## Computed band gap and formation energy for a set of crystals that contain gallium

This memo collects calculated band gap and formation energy for 12 crystals that contain gallium. The calculations were run with PBEsol in Quantum ESPRESSO.

| crystal | structure | band gap (eV) | formation energy (eV/atom) |
|---|---|---|---|
| AlGa2Sb2P | P3m1 | 0.00 | -0.1444 |
| GaNi2Sb | Pmn2_1 | 0.00 | -0.2717 |
| Al2GaIn2As5 | Pm | 0.36 | -0.2962 |
| Ga5P3N2 | Imm2 | 0.00 | -0.3215 |
| Al3Ga4Sb3N4 | Cm | 0.00 | -0.3236 |
| Ga4In4TeSe6S | Amm2 | 0.00 | -0.4451 |
| HfTi5Ga4 | P4/m | 0.00 | -0.4462 |
| Al4GaP5 | Imm2 | 1.45 | -0.5425 |
| V2GaNiN | P4/mmm | 0.00 | -0.6233 |
| Sc3GaIn4N8 | P3m1 | 0.84 | -0.7369 |
| ScAl2Ga3N6 | Cm | 2.72 | -1.0543 |
| Mg2Ga3InO8 | R-3m | 2.67 | -2.1365 |

The formation energy ranges from -2.1365 eV/atom for Mg2Ga3InO8 to -0.1444 eV/atom for AlGa2Sb2P. The band gap and the formation energy mostly move in opposite directions. A crystal with a larger band gap usually has a lower formation energy. Compare Al2GaIn2As5 and HfTi5Ga4: the band gap is larger for Al2GaIn2As5 (0.36 eV as opposed to 0.00 eV), yet the formation energy of Al2GaIn2As5 is higher, at -0.2962 eV/atom against -0.4462 eV/atom.